# Calculated elastic constant C44, transverse speed of sound, elastic constant C11 and elastic constant C33 of crystals of three elements

Listed in this table are 8 crystals of three elements, together with their elastic constant C44, transverse speed of sound, elastic constant C11 and elastic constant C33. All values were calculated with revPBE+D3(BJ) using CP2K 2026.2.

```json
[
  {"crystal": "ZnSnP2", "structure": "I-42d", "C44 (GPa)": 52.59, "transverse speed of sound (km/s)": 3.0, "C11 (GPa)": 110.92, "C33 (GPa)": 110.85},
  {"crystal": "AlIn2Sb3", "structure": "P3m1", "C44 (GPa)": 19.92, "transverse speed of sound (km/s)": 2.1, "C11 (GPa)": 82.61, "C33 (GPa)": 88.96},
  {"crystal": "AlInO3", "structure": "R32", "C44 (GPa)": 79.72, "transverse speed of sound (km/s)": 3.9, "C11 (GPa)": 342.67, "C33 (GPa)": 285.78},
  {"crystal": "Cd2SeS", "structure": "P-4m2", "C44 (GPa)": 19.09, "transverse speed of sound (km/s)": 1.6, "C11 (GPa)": 77.36, "C33 (GPa)": 62.79},
  {"crystal": "ZnGeP2", "structure": "I-42d", "C44 (GPa)": 69.10, "transverse speed of sound (km/s)": 3.5, "C11 (GPa)": 136.91, "C33 (GPa)": 131.17},
  {"crystal": "AlBSb2", "structure": "P-4m2", "C44 (GPa)": 54.35, "transverse speed of sound (km/s)": 3.0, "C11 (GPa)": 143.59, "C33 (GPa)": 137.87},
  {"crystal": "Al2AsP", "structure": "R3m", "C44 (GPa)": 40.50, "transverse speed of sound (km/s)": 3.8, "C11 (GPa)": 155.71, "C33 (GPa)": 166.49},
  {"crystal": "InAlSb2", "structure": "P-4m2", "C44 (GPa)": 31.97, "transverse speed of sound (km/s)": 2.2, "C11 (GPa)": 89.13, "C33 (GPa)": 71.29}
]
```

Taken as a whole, the table shows a higher elastic constant C33 for crystals whose elastic constant C11 is higher. The tendency does not hold for InAlSb2 and AlIn2Sb3. With an elastic constant C11 of 89.13 GPa, InAlSb2 lies above AlIn2Sb3 at 82.61 GPa, yet the elastic constant C33 of InAlSb2 is lower, with 71.29 GPa against 88.96 GPa. The highest elastic constant C11 in the table belongs to AlInO3 (342.67 GPa). The lowest is that of Cd2SeS (77.36 GPa).